Band gaps of crystals of space group C222 that contain germanium

The band gaps shown below were not measured but calculated, with r2SCAN in VASP 6.6.1, for 17 crystals of space group C222 that contain germanium. Before these calculations, the crystal structures had already been relaxed with a different method, PBE. The mean atomic mass is listed only for comparison, since it can be found from the formula without any calculation.

```
crystal      mean atomic mass (u)  band gap (eV)
Ti2GeO6                      29.4           4.08
Zr2GeO6                      39.0           5.02
Ge2SnO6                      40.0           2.99
HfTiGe2O8                    41.6           3.34
ZrHfGe2O8                    45.2           3.33
Ga3InGe2S8                   51.8           0.00
ZrHf2GeO8                    54.1           4.36
Hf2GeO6                      58.4           4.78
Ga3Ge2BiS8                   58.6           0.00
Ge2Se6C                      70.1           0.00
HfSi4Ge6Sn                   70.4           0.39
Cr2MoGe6                     70.6           0.21
Si2Ge3Pb                     80.2           0.00
AuHgGe8                      97.9           0.00
Ta2NbGe6                     99.0           0.00
Ti3Pt3SiGe2                 100.2           1.08
Ge2Te6C                     102.5           0.00
```

Going down a group of the periodic table does not give a steady trend in the band gap here, as the series Ti2GeO6 4.08 eV, Zr2GeO6 5.02 eV, Hf2GeO6 4.78 eV shows. There is a clear inverse trend between the band gap and the mean atomic mass. On the whole, the crystals with a larger band gap show a lower mean atomic mass. An exception can be found in Ti3Pt3SiGe2 and Ga3InGe2S8. With 1.08 eV, Ti3Pt3SiGe2 has a larger band gap than Ga3InGe2S8 with 0.00 eV, yet its mean atomic mass (100.2 u) is higher than the mean atomic mass of Ga3InGe2S8 (51.8 u).